### Calculated elastic constant C44, volume per atom and elastic constant C12 of crystals that contain nitrogen

Listed: 11 crystals that contain nitrogen, with their elastic constant C44, volume per atom and elastic constant C12 from PBEsol calculations in the unnamed plane-wave code.

```
crystal   structure  C44 (GPa)  volume per atom (Å³)  C12 (GPa)
TaGaN2         P3m1       40.1                 12.27     119.32
In6AsPN4       P3m1       29.1                 18.70      67.31
Ti2NbC2N       I4mm      182.3                 10.12     190.93
ZrHf2C2N      P-3m1      200.4                 12.16     124.61
HfTiN2       P4/nmm      138.2                 10.50     231.05
Ti3NbN4      P4/mmm      147.0                  9.63     265.93
YGa2InN4       P3m1       17.5                 13.96      95.20
ZnWN2      P6_3/mmc       58.3                  9.74     206.88
TiAlCN          R3m      134.4                  9.33     131.18
HfMoN2         P312      245.4                 10.69     218.63
Nb4C3N        Pm-3m      162.1                 10.89     125.31
```

- Of all entries, Ti3NbN4 has the highest elastic constant C12 and In6AsPN4 the lowest: 265.93 GPa and 67.31 GPa.
- Elastic constant C12 and volume per atom mostly run opposite: a higher elastic constant C12 usually means a smaller volume per atom.
- Counterexample: HfTiN2 and TiAlCN. Elastic constant C12: 231.05 GPa and 131.18 GPa. Volume per atom: 10.50 Å³ and 9.33 Å³. So HfTiN2 has the higher elastic constant C12 and yet the larger volume per atom.